Listed below are band gap and effective electron mass for 8 crystals that contain cadmium. None of the values is measured, since all come from LDA calculations in GPAW.

```
crystal        structure  band gap (eV)  electron mass (mₑ)
CdSn2Cl6           P-31m          1.396               0.369
ZnCd3Se4              Cm          0.473               0.050
Mg6ZnCdS8           Cmmm          0.820               0.306
Zn5CdSe3S3            Cm          1.016               0.119
Cd8SeS7             P3m1          0.610               0.094
Cs2Cd2Sb2SeS5         Cm          1.085               0.295
CdPtH6               R-3          0.675               0.356
Zn5CdTeSe3S2          Cm          0.610               0.103
```

- In most cases, a larger effective electron mass goes with a larger band gap.
- The trend does not hold for CdPtH6 relative to Zn5CdSe3S3. The effective electron mass is larger for CdPtH6 (0.356 mₑ) than for Zn5CdSe3S3 (0.119 mₑ). The band gap of CdPtH6 (0.675 eV) is nonetheless smaller than that of Zn5CdSe3S3 (1.016 eV).
- At 0.369 mₑ, the effective electron mass of CdSn2Cl6 is the largest in the set. At 0.050 mₑ, that of ZnCd3Se4 is the smallest.

Whether every crystal listed here can be synthesised is not settled by such calculations. Some are known only from theory.